## Outward shift of the neighbours and defect formation energy of point defects in crystals that contain oxygen

Values of outward shift of the neighbours and defect formation energy for 11 point defects in crystals that contain oxygen are given below. They were computed with MACE using MACE-MPA-0+D3(BJ).

| crystal | crystal structure | defect | mean outward shift of neighbours (Å) | defect formation energy (eV) |
|---|---|---|---|---|
| Ru2Bi2O7 | Fd-3m | Bi-on-Ru antisite, cell of 44 atoms | 0.226 | 0.49 |
| MgZnO2 | P3m1 | Zn vacancy, cell of 35 atoms | 0.178 | 4.43 |
| ZrGeO4 | I4_1/a | Ge vacancy, cell of 23 atoms | 0.118 | 10.75 |
| Ba2ScTaO6 | P4/mmm | O vacancy (next to 2 Sc), cell of 29 atoms | 0.126 | 5.59 |
| InCuO2 | P6_3/mmc | In vacancy, cell of 31 atoms | 0.151 | 5.39 |
| Ba2TiSnO6 | Amm2 | Ba vacancy, cell of 29 atoms | 0.073 | 8.93 |
| SbOF | Pnma | Sb vacancy, cell of 23 atoms | 0.337 | 5.12 |
| SnO2 | Cmmm | O vacancy (site 2 of 2), −2.4% biaxial strain in the (110) plane, cell of 23 atoms | -0.069 | 4.75 |
| Ba2TaAlO6 | Fm-3m | Al vacancy, cell of 39 atoms | 0.101 | 11.50 |
| TiO2 | P4_2/mnm | Ti vacancy, cell of 23 atoms | 0.168 | 5.25 |
| ZrTiO4 | I4_1/a | Zr vacancy, cell of 23 atoms | 0.260 | 15.70 |

The largest value of defect formation energy belongs to the Zr vacancy in ZrTiO4 (15.70 eV), the smallest to the Bi-on-Ru antisite in Ru2Bi2O7 (0.49 eV). The values of outward shift of the neighbours give no clear indication of defect formation energy here. For the 3 entries that contain titanium, the mean defect formation energy is 9.96 eV. It is 6.00 eV for all other entries. The defect energies assume neutral defects and exchange of atoms with the pure elements.